This table holds effective hole mass, effective electron mass and band gap for 12 crystals of three elements. The values come from WC calculations in GPAW. All calculations use structures relaxed earlier with r2SCAN. No calculation enters the mean atomic mass, which follows from the formula.

```
crystal   structure  hole mass (mₑ)  electron mass (mₑ)  band gap (eV)  mean atomic mass (u)
MgGeN2        I-42d             0.5               0.234            2.7                  31.2
RbKH2        P4/mmm             0.9               0.514            2.7                  31.6
KBrO3           R3m             1.6               0.666            3.6                  33.4
YGa5N6        P-3m1             1.0               0.244            0.5                  43.5
TiSnS4          I-4             0.9               0.666            0.9                  49.1
LiScSe2    I4_1/amd             0.4               0.409            0.8                  52.5
Ga3InP4        P3m1             0.3               0.155            0.8                  56.0
Sr2ZnP2      I4/mmm             0.4               0.455            0.5                  60.5
Mg4Te3Se      P-4m2             0.4               0.186            2.1                  69.9
Zn2HgS3        P3m1             0.3               0.090            0.3                  71.3
Cs2CdCl4     I4/mmm             0.8               0.510            3.0                  74.3
Zn4Te3Se      P-4m2             0.2               0.078            1.0                  90.4
```

The effective hole mass tends to be larger where the effective electron mass is larger. Cs2CdCl4 runs against this: its effective electron mass is larger than that of YGa5N6 (0.510 mₑ against 0.244 mₑ), but its effective hole mass is smaller (0.8 mₑ against 1.0 mₑ). Likewise, LiScSe2 has a larger effective electron mass than MgGeN2 (0.409 mₑ against 0.234 mₑ), while its effective hole mass is smaller: 0.4 mₑ against 0.5 mₑ. The 3 crystals that contain zinc have a mean effective electron mass of 0.208 mₑ, the others one of 0.398 mₑ.